Calculated Young's modulus and minimum optical phonon frequency for crystals of space group P3m1

We ran LDA calculations in VASP 6.6.1 on 18 crystals of space group P3m1, and what you see in the table are the resulting Young's modulus and minimum optical phonon frequency.

```
crystal     Young's modulus (GPa)  min. optical phonon at Γ (cm⁻¹)
Mg2AsI                       25.9                            40.67
CdHgTeSe                     38.7                            24.21
Cd6TeSe3S2                   42.6                            19.70
In3AsP2                      82.7                            43.75
Zn3TeS2                      83.1                            44.31
Al3SbAsP                     95.5                            53.32
Al6SbAs5                     97.5                            39.25
Ga3SbAsP                    103.0                            47.30
MgZn2O3                     119.7                            84.64
CaZrO3                      131.5                           172.90
GaInN2                      196.2                           107.65
YScGaN3                     233.3                            99.03
B3SbAsP                     273.7                           104.91
Y2Al3GaN6                   292.8                            75.52
GaAlN2                      295.7                           184.03
YScAlN3                     326.1                           150.47
ZrMoCN                      411.6                           160.61
HfMoCN                      469.2                           150.06
```

Now compare minimum optical phonon frequency with Young's modulus: crystals with a higher minimum optical phonon frequency mostly have a higher Young's modulus too. Not every crystal fits, though. CaZrO3 has a minimum optical phonon frequency of 172.90 cm⁻¹ against 75.52 cm⁻¹ for Y2Al3GaN6, but its Young's modulus, at 131.5 GPa, is lower than the 292.8 GPa of Y2Al3GaN6. For the Young's modulus, the 7 crystals that contain nitrogen give a mean of 317.8 GPa, and all the others a mean of 99.4 GPa. For Young's modulus, the two ends are HfMoCN at 469.2 GPa and Mg2AsI at 25.9 GPa.